**Computed density of states near the Fermi level, volume per atom, formation energy and net spin moment per atom for a set of crystals of space group Pm**

Listed below are density of states near the Fermi level, volume per atom, formation energy and net spin moment per atom for 7 crystals of space group Pm. None of the values is measured, since all come from PBEsol calculations in VASP.

| crystal | DOS within 0.2 eV of the Fermi level (states/eV per atom) | volume per atom (Å³) | formation energy (eV/atom) | net moment per atom (μB) |
|---|---|---|---|---|
| CoPt5Si2Ge | 0.532 | 14.1 | -0.546 | 0.062 |
| VPdPt2Si2Ge2 | 0.562 | 15.1 | -0.483 | 0.136 |
| Fe3CoB4 | 0.714 | 7.7 | -0.447 | 0.409 |
| Fe2CoPdB4 | 0.492 | 8.3 | -0.320 | 0.138 |
| Fe2NiPtB4 | 0.362 | 8.4 | -0.285 | 0.038 |
| MgZn2CuO4 | 0.437 | 11.7 | -1.498 | 0.119 |
| Co3Ag3Sn2 | 0.998 | 15.2 | 0.214 | 0.409 |

The density of states near the Fermi level ranges from 0.362 states/eV per atom for Fe2NiPtB4 to 0.998 states/eV per atom for Co3Ag3Sn2. Where the density of states near the Fermi level is higher, the net spin moment per atom is usually larger as well. One exception concerns CoPt5Si2Ge and Fe2CoPdB4. Of the two, CoPt5Si2Ge has the higher density of states near the Fermi level, at 0.532 states/eV per atom compared with 0.492 states/eV per atom. Its net spin moment per atom of 0.062 μB is nevertheless smaller than the 0.138 μB found for Fe2CoPdB4. The 4 crystals that contain cobalt have a mean density of states near the Fermi level of 0.684 states/eV per atom. The remaining crystals average 0.454 states/eV per atom.